Here 8 crystals of space group P312 appear with their transverse speed of sound and longitudinal speed of sound, each computed with PET-MAD-S 1.6 using UPET.

```
crystal   transverse speed of sound (km/s)  longitudinal speed of sound (km/s)
NbAl10W                               3.69                                6.41
LiZnAlF6                              3.55                                6.45
CaTiMoO6                              3.48                                6.56
CaMoGeO6                              3.30                                6.30
SrMoGeO6                              3.00                                5.88
Nb6C2N                                2.96                                6.22
Ta6CN2                                2.81                                5.14
BaMoGeO6                              2.70                                5.43
```

The longitudinal speed of sound peaks at 6.56 km/s for CaTiMoO6 and bottoms out at 5.14 km/s for Ta6CN2. Crystals with a higher longitudinal speed of sound mostly have a higher transverse speed of sound as well. Compare CaTiMoO6 with NbAl10W: CaTiMoO6 has the higher longitudinal speed of sound (6.56 km/s versus 6.41 km/s) but the lower transverse speed of sound (3.48 km/s versus 3.69 km/s).